**Computed density, volume per atom and formation energy of crystals of space group P-3m1 that contain nickel**

The following density, volume per atom and formation energy of 16 crystals of space group P-3m1 that contain nickel were calculated with MACE 0.3.16 at the MACE-MPA-0 level. Values of mean atomic mass come from the chemical formula rather than from the calculations.

| crystal | density (g/cm³) | volume per atom (Å³) | formation energy (eV/atom) | mean atomic mass (u) |
|---|---|---|---|---|
| NiRu2 | 10.98 | 13.154 | 0.14 | 87 |
| NiPtSe2 | 9.70 | 17.614 | -0.16 | 103 |
| Ca2MgNi3H9 | 3.81 | 8.418 | -0.43 | 19 |
| Ti2Ni | 5.77 | 14.803 | -0.05 | 51 |
| Ni4Te3Se | 8.04 | 17.983 | -0.21 | 87 |
| Al2Ni | 4.51 | 13.825 | -0.31 | 38 |
| NiCuSb2 | 8.11 | 18.728 | -0.14 | 91 |
| In2Ni3Au | 11.08 | 15.054 | -0.11 | 100 |
| NiPtTe2 | 10.22 | 20.684 | -0.23 | 127 |
| CoNi2Si6 | 4.80 | 13.255 | -0.41 | 38 |
| Ni5Pt | 11.26 | 12.006 | 0.04 | 81 |
| Ni4Ag2Au3Sn3 | 11.80 | 16.392 | -0.05 | 116 |
| CoNiSn2 | 8.48 | 17.375 | -0.10 | 89 |
| Ni3Ag2Au | 11.25 | 14.482 | 0.24 | 98 |
| Ga3Ni2 | 7.65 | 14.177 | -0.41 | 65 |
| Ni6Cu2AuSn3 | 10.31 | 13.858 | -0.13 | 86 |

In general, the mean atomic mass is higher where the volume per atom is larger. Ti2Ni and NiRu2 go against this tendency: Ti2Ni has the larger volume per atom (14.803 Å³ against 13.154 Å³), yet its mean atomic mass is lower (51 u against 87 u). The comparison of Ni4Te3Se with In2Ni3Au gives one more exception. Although Ni4Te3Se has the larger volume per atom of the two, 17.983 Å³ against 15.054 Å³, its mean atomic mass of 87 u is lower than the 100 u found for In2Ni3Au. The volume per atom ranges from 8.418 Å³ for Ca2MgNi3H9 to 20.684 Å³ for NiPtTe2. With volumes per atom of 13.825 Å³ and 13.858 Å³, Al2Ni and Ni6Cu2AuSn3 are almost alike in volume per atom, yet their mean atomic masses differ clearly: 38 u against 86 u.